Computed band gap and mean nearest-neighbour distance across crystals that contain zinc

Using VASP 6.6.1 with PBE, we computed the band gap and mean nearest-neighbour distance for a set of 6 crystals that contain zinc, listed in the table that follows.

\begin{tabular}{lrrr}
\hline
crystal & structure & band gap (eV) & mean nearest-neighbour distance (Å) \\
\hline
Mg2ZnCd3O6 & C2/m & 0.584 & 2.22 \\
CaZnIN & R3m & 0.180 & 2.53 \\
Zn4SnSe5 & R-3m & 0.000 & 2.71 \\
Zn3Pt4Ge3 & P2/m & 0.000 & 2.55 \\
ZnSn3Se2S2 & I4/mmm & 0.000 & 2.77 \\
LaZn2 & cubic Laves & 0.000 & 2.99 \\
\hline
\end{tabular}

The largest mean nearest-neighbour distance belongs to LaZn2 and the smallest mean nearest-neighbour distance to Mg2ZnCd3O6, with 2.99 Å and 2.22 Å respectively. The band gap and the mean nearest-neighbour distance pull in opposite directions. A larger band gap usually means a smaller mean nearest-neighbour distance.